**Table of maximum atomic spin moment, formation energy and volume per atom for crystals with the spinel structure**

For each of the 16 crystals with the spinel structure below, the maximum atomic spin moment, formation energy and volume per atom were calculated with PBE+U, using VASP.

| crystal | max. spin moment of an atom (μB) | formation energy (eV/atom) | volume per atom (Å³) |
|---|---|---|---|
| EuY2O4 | 6.7 | −3.752 | 16.9 |
| CaGd2O4 | 6.8 | −3.656 | 16.8 |
| Al2CoO4 | 2.7 | −2.873 | 9.8 |
| Mn2GaO4 | 4.4 | −2.063 | 11.4 |
| Ga2CoO4 | 2.7 | −2.019 | 10.8 |
| MgCo2O4 | 0.0 | −1.872 | 9.7 |
| Cr2AgO4 | 2.9 | −1.775 | 11.9 |
| In2CoO4 | 2.7 | −1.765 | 13.2 |
| MnSn2O4 | 4.6 | −1.658 | 14.9 |
| Mn2AgO4 | 3.9 | −1.532 | 12.2 |
| ZnCo2O4 | 0.0 | −1.526 | 9.7 |
| VHg2O4 | 0.0 | −1.345 | 15.0 |
| MnTl2O4 | 4.6 | −1.318 | 15.1 |
| Fe2RhO4 | 4.2 | −1.237 | 11.7 |
| CoRh2O4 | 2.6 | −1.211 | 11.3 |
| Ni2HgO4 | 1.5 | −0.848 | 11.8 |

The volume per atom increases steadily through Al2CoO4 9.8 Å³, Ga2CoO4 10.8 Å³, In2CoO4 13.2 Å³, where a single element is exchanged for the next one down the group. The maximum atomic spin moment and the volume per atom tend to go up and down together across the table. The tendency does not hold for VHg2O4 and Mn2GaO4. Although VHg2O4 has a larger volume per atom (15.0 Å³, against 11.4 Å³ for Mn2GaO4), its maximum atomic spin moment of 0.0 μB is smaller than the 4.4 μB of Mn2GaO4. A similar volume per atom does not guarantee a similar maximum atomic spin moment: VHg2O4 and MnTl2O4 have a volume per atom of 15.0 Å³ and 15.1 Å³, but a maximum atomic spin moment of 0.0 μB and 4.6 μB. Crystals that contain cobalt, of which there are 6, have a mean volume per atom of 10.8 Å³. The rest average 13.8 Å³.